The following values of band gaps were calculated for 7 crystals of space group P2 that contain oxygen with revTPSS, using VASP 6.6.1. Prior to these calculations, the structures were relaxed with PBE. No calculation is involved in the mean atomic mass, which is determined by the formula.

```json
[
  {"crystal": "TiSiO4", "band gap (eV)": 3.97, "mean atomic mass (u)": 23.32},
  {"crystal": "MgCdW2O8", "band gap (eV)": 3.21, "mean atomic mass (u)": 52.70},
  {"crystal": "MgZnW2O8", "band gap (eV)": 3.18, "mean atomic mass (u)": 48.78},
  {"crystal": "ZrHfTiGeO8", "band gap (eV)": 3.18, "mean atomic mass (u)": 43.18},
  {"crystal": "ZrHf2TiO8", "band gap (eV)": 3.09, "mean atomic mass (u)": 52.01},
  {"crystal": "ZrTiGe2O8", "band gap (eV)": 2.70, "mean atomic mass (u)": 34.36},
  {"crystal": "MgCuW2O8", "band gap (eV)": 0.00, "mean atomic mass (u)": 48.63}
]
```

The band gap ranges from 0.00 eV for MgCuW2O8 to 3.97 eV for TiSiO4. Sorting by the mean atomic mass does not bring the band gap into any recognizable order. For the 4 crystals that contain titanium, the mean band gap is 3.24 eV. For the remaining crystals it is 2.13 eV. MgZnW2O8 and MgCuW2O8 match closely in mean atomic mass (48.78 u, 48.63 u) but not in band gap (3.18 eV, 0.00 eV).